Table of point defects in crystals that contain phosphorus with their distance to the site's neighbours and change in volume per atom

The table lists the distance to the site's neighbours and change in volume per atom of 10 point defects in crystals that contain phosphorus, calculated with PBE in CP2K.

| crystal | crystal structure | defect | mean distance to neighbours (Å) | change in volume (%) |
|---|---|---|---|---|
| Ga5AsP4 | Imm2 | 10% Si | 2.31 | -0.3 |
| SrIrP | P2_13 | 12.5% As | 2.43 | 1.4 |
| LaRu2P2 | I4/mmm | 25% Ag | 2.50 | 3.4 |
| AlP | wurtzite | 12.5% Sn | 2.60 | 3.9 |
| Hg2PI | R3m | 14.3% Se | 2.80 | 1.5 |
| LaFe4P12 | Im-3 | 25% Ru | 2.36 | 2.7 |
| In5SbP4 | I-4m2 | 10% Mg | 2.57 | -0.7 |
| Y2PCl3 | P4/mmm | S-doped, cell of 24 atoms | 2.82 | -0.6 |
| In4As3P | Pmm2 | 16.7% Te | 2.95 | 4.9 |
| AlInSbP | R3m | 25% Ge | 2.59 | -3.5 |

The smallest change in volume per atom belongs to AlInSbP with 25% Ge (-3.5 %), the largest change in volume per atom to In4As3P with 16.7% Te (4.9 %). Knowing the distance to the site's neighbours of a crystal in this table tells us little about its change in volume per atom.